Computed maximum gap near the Fermi level, distance to the site's neighbours and change in volume per atom of indium-doped crystals that contain oxygen

For 17 indium-doped crystals that contain oxygen I computed maximum gap near the Fermi level, distance to the site's neighbours and change in volume per atom at the PBE level in VASP 6.6.1. The table gives the values.

| crystal | crystal structure | defect | max. gap near the Fermi level (eV) | mean distance to neighbours (Å) | change in volume (%) |
|---|---|---|---|---|---|
| SiPbB2O6 | R-3 | In-doped, cell of 40 atoms | 2.45 | 2.540 | -1.31 |
| HfSiO4 | I4_1/amd | In-doped, cell of 36 atoms | 4.66 | 2.280 | 1.25 |
| LiSn2SbO6 | R3 | In-doped, cell of 30 atoms | 0.28 | 2.231 | -0.63 |
| LuAl3O6 | R3 | In-doped, cell of 40 atoms | 4.22 | 2.212 | -0.21 |
| MgZn3O4 | Pm-3m | In-doped, cell of 32 atoms | 0.66 | 2.212 | 3.62 |
| Mg2GeSnO6 | R3 | In-doped, cell of 40 atoms | 2.35 | 2.198 | 0.53 |
| Ba2ZrSnO6 | P4/mmm | In-doped, cell of 40 atoms | 2.09 | 2.177 | 0.80 |
| MgO | zinc blende | In-doped, cell of 32 atoms | 2.74 | 2.169 | 2.87 |
| AlAgO2 | R-3m | In-doped, cell of 28 atoms | 1.27 | 2.156 | 4.50 |
| ZrO2 | P4_2/nmc | In-doped, cell of 24 atoms | 3.97 | 2.137 | 1.50 |
| MgZn4CdO6 | P3m1 | In-doped, cell of 36 atoms | 0.25 | 2.118 | 2.08 |
| MgZnO2 | P3m1 | In-doped, −1% biaxial strain in the (0001) plane, cell of 36 atoms | 1.30 | 2.115 | 1.72 |
| ZrTiSn2O6 | R3m | In-doped, cell of 40 atoms | 2.04 | 2.100 | 0.43 |
| SiGeN2O | Cm | In-doped, cell of 30 atoms | 2.88 | 2.069 | 5.68 |
| Si2GeSnO8 | Pmmm | In-doped, cell of 48 atoms | 1.90 | 2.067 | 0.69 |
| ZnAl4CdO8 | F-43m | In-doped, cell of 56 atoms | 2.91 | 2.057 | 0.57 |
| LuNbSi2O8 | I-4m2 | In-doped, cell of 48 atoms | 3.14 | 2.001 | 3.33 |

The maximum gap near the Fermi level and the change in volume per atom do not appear to be related in any clear way here. The maximum gap near the Fermi level hardly separates In-doped SiGeN2O from In-doped ZnAl4CdO8 (2.88 eV against 2.91 eV). The change in volume per atom, however, does: 5.68 % for In-doped SiGeN2O, 0.57 % for In-doped ZnAl4CdO8.